**Table of band gap and volume per atom for crystals of space group R3 that contain carbon**

This step of the workflow collects the band gap and volume per atom of 8 crystals of space group R3 that contain carbon, each calculated with PBE using GPAW.

| crystal | band gap (eV) | volume per atom (Å³) |
|---|---|---|
| Ca4Si6BC | 0.00 | 18.34 |
| Si12Ge3C | 0.00 | 17.68 |
| Si7C | 0.00 | 16.01 |
| Si3C | 0.29 | 14.95 |
| Si12GeC3 | 0.00 | 14.91 |
| Si5GeSnC5 | 1.59 | 12.95 |
| Si5SnC6 | 2.40 | 11.40 |
| Si3C3N8 | 1.87 | 9.06 |

The band gap mostly runs against the volume per atom, so that a larger volume per atom tends to come with a smaller band gap. This does not hold for Si3C and Si12GeC3. Although Si3C has the larger volume per atom of the two (14.95 Å³ against 14.91 Å³), its band gap is larger, at 0.29 eV against 0.00 eV.

Volumes calculated with PBE tend to be slightly larger than measured ones, which makes the densities slightly too low.